Table: elastic constant C44, lattice parameter a and Poisson's ratio for crystals with the spinel structure

For this entry we calculated the elastic constant C44, lattice parameter a and Poisson's ratio of 8 crystals with the spinel structure, using MACE-MPA-0 as implemented in MACE.

| crystal | C44 (GPa) | a (Å) | Poisson's ratio |
|---|---|---|---|
| Zn2SnO4 | 70.8 | 8.7507 | 0.356 |
| Ge2SiN4 | 254.3 | 8.1292 | 0.171 |
| PdRh2O4 | 22.9 | 8.7938 | 0.459 |
| ZnIn2O4 | 68.3 | 9.0457 | 0.314 |
| Mg2ZrO4 | 65.6 | 8.7198 | 0.322 |
| Mg2SnO4 | 92.9 | 8.6660 | 0.301 |
| MgCr2Se4 | 28.1 | 10.7815 | 0.364 |
| Lu2HgS4 | 27.0 | 11.1909 | 0.347 |

Where the Poisson's ratio is higher, the elastic constant C44 is usually lower. Take Zn2SnO4 (Poisson's ratio 0.356, elastic constant C44 70.8 GPa) and Mg2ZrO4 (Poisson's ratio 0.322, elastic constant C44 65.6 GPa). The first has the higher Poisson's ratio, but its elastic constant C44 is higher, which goes against the trend.